### Basal-plane product of resistivity and mean free path and longitudinal speed of sound across crystals of space group R3m

Let's look at 11 crystals of space group R3m. We use the unnamed code with r2SCAN to calculate their basal-plane product of resistivity and mean free path and longitudinal speed of sound, and the table sums them up.

| crystal | basal-plane product of resistivity and mean free path (×10⁻¹⁶ Ω m²) | longitudinal speed of sound (km/s) |
|---|---|---|
| WMoC | 7.5 | 6.2 |
| TaVMoC2 | 8.5 | 6.8 |
| NbVCS | 8.9 | 6.9 |
| TaVWC2 | 8.9 | 6.3 |
| TaMoN | 10.6 | 5.4 |
| WMoGe | 13.6 | 4.6 |
| TiNbMoC2 | 15.0 | 7.7 |
| ZrVWC2 | 15.8 | 6.7 |
| HfVWC2 | 15.8 | 6.2 |
| TaSiC2 | 17.0 | 6.7 |
| ZrNbMoC2 | 17.4 | 7.3 |

If we scan the basal-plane product of resistivity and mean free path column, ZrNbMoC2 comes out on top and WMoC ends up at the bottom. In this table, longitudinal speed of sound and basal-plane product of resistivity and mean free path don't track each other in any clear way. With 6.3 km/s for TaVWC2 and 6.2 km/s for HfVWC2, the longitudinal speed of sound barely differs, yet we get 8.9 ×10⁻¹⁶ Ω m² and 15.8 ×10⁻¹⁶ Ω m² for the basal-plane product of resistivity and mean free path.